# On the electron affinity, band gap and ionisation energy of films that contain indium

Calculations with LDA in CP2K 2026.2 provide the electron affinity, band gap and ionisation energy of 8 films that contain indium, which are set out in the table below. Before these calculations were carried out, the crystal structures had been relaxed with a different method, PBEsol.

| crystal | crystal structure | film | electron affinity (eV) | band gap (eV) | ionisation energy (eV) |
|---|---|---|---|---|---|
| AlInAsP(11-20) | R3m | 4.1 Å | 3.860 | 1.8 | 5.7 |
| AlInSbAs(11-20) | P3m1 | 4.3 Å | 3.828 | 1.7 | 5.5 |
| Al2In2As3P(010) | Cm | 4.1 Å | 3.815 | 1.7 | 5.5 |
| Ga4InAs5(11-20) | R3m | 4.1 Å | 3.775 | 1.5 | 5.3 |
| La2ScInO6(010) | P2_1/c | 8.5 Å | 3.417 | 2.6 | 6.0 |
| GaInP2(100) | Pmn2_1 | 6.0 Å | 4.657 | 1.1 | 5.7 |
| Al3InBi3As(010) | Cm | 11.1 Å | 4.291 | 0.4 | 4.7 |
| InTlS2(11-20) | R-3m | 5.8 Å | 4.260 | 0.7 | 5.0 |

The largest band gap in the table is found for La2ScInO6(010), namely 2.6 eV, and the smallest for Al3InBi3As(010), namely 0.4 eV. As a rough tendency, rather than a strict rule, the ionisation energy is higher for those crystals whose band gap is larger. AlInSbAs(11-20) runs against this tendency: its band gap of 1.7 eV is larger than that of GaInP2(100) (1.1 eV), yet its ionisation energy, 5.5 eV, is lower than the 5.7 eV found for GaInP2(100).